Debye temperature, volume per atom and bulk modulus of crystals of three elements

Below, the Debye temperature, volume per atom and bulk modulus of 20 crystals of three elements are shown. These values were obtained from PBEsol calculations in SIESTA.

| crystal | structure | elastic Debye temperature (K) | volume per atom (Å³) | bulk modulus (GPa) |
|---|---|---|---|---|
| K3AgBr4 | Pm-3m | 166.12 | 31.290 | 21.8 |
| KNbS3 | Amm2 | 279.68 | 23.219 | 46.1 |
| LiCuPd | Imma | 367.98 | 14.585 | 102.5 |
| Li4I3Cl | Pm-3m | 235.37 | 24.133 | 23.4 |
| CsBaH3 | cubic perovskite | 196.99 | 27.006 | 18.1 |
| Cd2SnSe3 | P-3m1 | 247.41 | 24.064 | 68.0 |
| BaSrPb4 | P2/m | 143.03 | 35.404 | 35.8 |
| Pt4SeS3 | Pm-3m | 236.30 | 16.138 | 173.3 |
| Zr4PN3 | Pm-3m | 616.89 | 13.525 | 217.1 |
| Mg3ZnSe4 | Pm-3m | 374.16 | 20.161 | 68.6 |
| LiTaO3 | R3c | 518.43 | 10.481 | 131.7 |
| TaNbN2 | Imm2 | 701.70 | 10.668 | 350.8 |
| AlIn2Sb3 | P-3m1 | 168.14 | 26.310 | 59.6 |
| Sc2InN3 | P-3m1 | 675.93 | 11.731 | 199.2 |
| Li3VO4 | I-42m | 538.81 | 10.688 | 66.0 |
| CdCoF4 | Cmmm | 294.58 | 13.378 | 97.7 |
| KSnAs | P6_3mc | 216.51 | 31.324 | 28.4 |
| CdPdO2 | Pmna | 220.71 | 13.966 | 140.1 |
| ScInO3 | P6_3/mmc | 485.43 | 12.871 | 163.0 |
| In3AsP2 | I-4m2 | 271.57 | 26.784 | 62.1 |

In most cases, a larger volume per atom goes with a lower bulk modulus. Exceptions may occur. Against this tendency, the bulk modulus of Pt4SeS3 (173.3 GPa) is higher than that of Li3VO4 (66.0 GPa), although Pt4SeS3 has a larger volume per atom (16.138 Å³ against 10.688 Å³). A further exception is given by Zr4PN3 and LiTaO3. The volume per atom of Zr4PN3 is larger, 13.525 Å³ compared with 10.481 Å³. Its bulk modulus, however, is higher: 217.1 GPa for Zr4PN3, 131.7 GPa for LiTaO3. Of all entries, the bulk modulus of TaNbN2 is highest (350.8 GPa). That of CsBaH3 is lowest (18.1 GPa).